# Calculated density, maximum zone-centre phonon frequency without LO shift and Young's modulus for crystals of four elements

Below are density, maximum zone-centre phonon frequency without LO shift and Young's modulus for 7 crystals of four elements. The values come from PET-OMat-S calculations run in UPET 0.3.1. No calculation went into the mean atomic mass. It is taken from the formula.

| crystal | structure | density (g/cm³) | mean atomic mass (u) | max. phonon at Γ, no LO shift (cm⁻¹) | Young's modulus (GPa) |
|---|---|---|---|---|---|
| Ta2MnCrW2 | C2/m | 14.898 | 139.4 | 343.83 | 209.72 |
| MnFe2CoPt2 | P2/m | 12.611 | 102.6 | 261.62 | 160.28 |
| InCuAgPt | Pmmm | 12.088 | 120.3 | 176.67 | 94.85 |
| TiPt7Si5Ge3 | Pm | 11.491 | 110.7 | 380.02 | 120.67 |
| Li2IrOsO6 | R3 | 8.142 | 49.2 | 686.17 | 197.31 |
| AlTlAg2S4 | I-4 | 4.985 | 71.9 | 400.72 | 44.11 |
| Mg6TeSeS4 | P3m1 | 2.619 | 40.1 | 382.87 | 45.12 |

686.17 cm⁻¹ for Li2IrOsO6 is the highest maximum zone-centre phonon frequency without LO shift listed. The lowest is 176.67 cm⁻¹, for InCuAgPt. The table shows a tendency: a higher maximum zone-centre phonon frequency without LO shift goes mostly with a lower density. Against the trend, Ta2MnCrW2 has a higher maximum zone-centre phonon frequency without LO shift than InCuAgPt, 343.83 cm⁻¹ against 176.67 cm⁻¹, and a density that is higher, 14.898 g/cm³ against 12.088 g/cm³. Split the table into the 3 crystals that contain platinum and the rest. The mean maximum zone-centre phonon frequency without LO shift is 272.77 cm⁻¹ in the first group and 453.40 cm⁻¹ in the second.

Such calculations leave open whether all of these crystals can be made. Some of them exist only on paper.